## Minimum optical phonon frequency, Poisson's ratio and longitudinal speed of sound for crystals of three elements

Here we collect 11 crystals of three elements. For each one the table gives the minimum optical phonon frequency, Poisson's ratio and longitudinal speed of sound, calculated with MACE-MPA-0 using MACE 0.3.16.

\begin{tabular}{lrrrr}
\hline
crystal & structure & min. optical phonon at Γ (cm⁻¹) & Poisson's ratio & longitudinal speed of sound (km/s) \\
\hline
FeMo4Se8 & F-43m & 52.7 & 0.30 & 4.53 \\
Ag12Sn3Sb & Pmm2 & 35.7 & 0.37 & 3.10 \\
WSnO5 & C2 & 88.6 & 0.27 & 5.32 \\
Co6WMo & P-6m2 & 119.7 & 0.28 & 6.23 \\
MgZnSe2 & Pmc2\_1 & 46.5 & 0.32 & 4.32 \\
Cd2PI & R-3m & 16.9 & 0.37 & 3.24 \\
ZrMo2N3 & Cmc2\_1 & 97.7 & 0.31 & 7.37 \\
PdIrSi2 & Pmc2\_1 & 67.2 & 0.31 & 5.18 \\
TiPdPt2 & P4mm & 62.1 & 0.37 & 4.41 \\
VSb3N5 & Cm & 38.6 & 0.39 & 3.84 \\
FeCoPt2 & Pmmm & 84.8 & 0.31 & 4.75 \\
\hline
\end{tabular}

If you compare pairs of crystals, the one with the higher minimum optical phonon frequency mostly also has the higher longitudinal speed of sound. Compare Ag12Sn3Sb with Cd2PI: Ag12Sn3Sb has a higher minimum optical phonon frequency (35.7 cm⁻¹ versus 16.9 cm⁻¹), and still its longitudinal speed of sound of 3.10 km/s is lower than the 3.24 km/s of Cd2PI.

Crystals that contain molybdenum (3 of them) have a mean longitudinal speed of sound of 6.04 km/s, whereas the other crystals average 4.27 km/s. ZrMo2N3 comes out on top in longitudinal speed of sound, at 7.37 km/s, while Ag12Sn3Sb sits at the bottom with 3.10 km/s.